## A survey of crystals that contain silver: computed longitudinal speed of sound, mean nearest-neighbour distance and formation energy

Gathered in the table are 15 crystals that contain silver, together with their longitudinal speed of sound, mean nearest-neighbour distance and formation energy as calculated with UPET using PET-OMat-S.

| crystal | longitudinal speed of sound (km/s) | mean nearest-neighbour distance (Å) | formation energy (eV/atom) |
|---|---|---|---|
| Ca3Ag3AsP2 (P3) | 4.719 | 2.7926 | -0.7674 |
| Ca3Ag3AsP2 (P-62c) | 4.709 | 2.7884 | -0.7640 |
| ZnCuAgSnSe4 (P1) | 3.723 | 2.4954 | -0.3782 |
| GaInAg2Te4 (Ama2) | 3.028 | 2.7281 | -0.2527 |
| Al3Cu2Ag (P4/mmm) | 4.718 | 2.6389 | -0.1189 |
| CuAgAu2Sn2 (Immm) | 3.182 | 2.7614 | -0.0962 |
| Al2NiAg (R3m) | 5.061 | 2.5953 | -0.0823 |
| Al4CuAg (Cmmm) | 5.416 | 2.5565 | 0.0784 |
| CuAg (P3m1) | 3.951 | 2.6260 | 0.1012 |
| CuAgRh (P3m1) | 4.585 | 2.6572 | 0.1383 |
| CuAg2Sn (P3m1) | 3.152 | 2.7731 | 0.1414 |
| Co2CuAg3Sn2 (P-4m2) | 3.724 | 2.7343 | 0.1825 |
| CoCuAg2 (R3m) | 4.157 | 2.6305 | 0.2405 |
| NiAg (R-3m) | 4.542 | 2.7075 | 0.2679 |
| AgRu3 (Cu3Au type) | 5.592 | 2.7452 | 0.6072 |

Ca3Ag3AsP2 (P3) has the lowest formation energy in the table, -0.7674 eV/atom, whereas that of AgRu3, 0.6072 eV/atom, is the highest. Within this table, the mean nearest-neighbour distance and the formation energy show no clear relation to each other.